For this sheet I ran PBEsol calculations in VASP 6.6.1 on 7 crystals of space group C2/m that contain nitrogen. The table gives the resulting volume per atom, density and band gap.

```
crystal,volume per atom (Å³),density (g/cm³),band gap (eV)
Sc6AlInN8,11.1,4.914,0.49
Y2Sc3InN6,12.5,5.682,0.50
Sr2ZrHfN4,14.1,7.362,0.16
ScGaIn4N6,11.9,7.682,0.47
Zr3Hf2Ti2N7,11.0,8.866,0.00
Zr4Hf3N7,11.6,10.208,0.00
Ta3Nb4N7,10.5,11.420,0.00
```

The band gap and the density tend to move in opposite directions: where the band gap is larger, the density is mostly lower. One counterexample is Y2Sc3InN6 compared with Sc6AlInN8. Its band gap is larger (0.50 eV versus 0.49 eV), while its density is higher (5.682 g/cm³ versus 4.914 g/cm³). The 3 crystals that contain indium have a mean band gap of 0.49 eV. For the others the mean is 0.04 eV.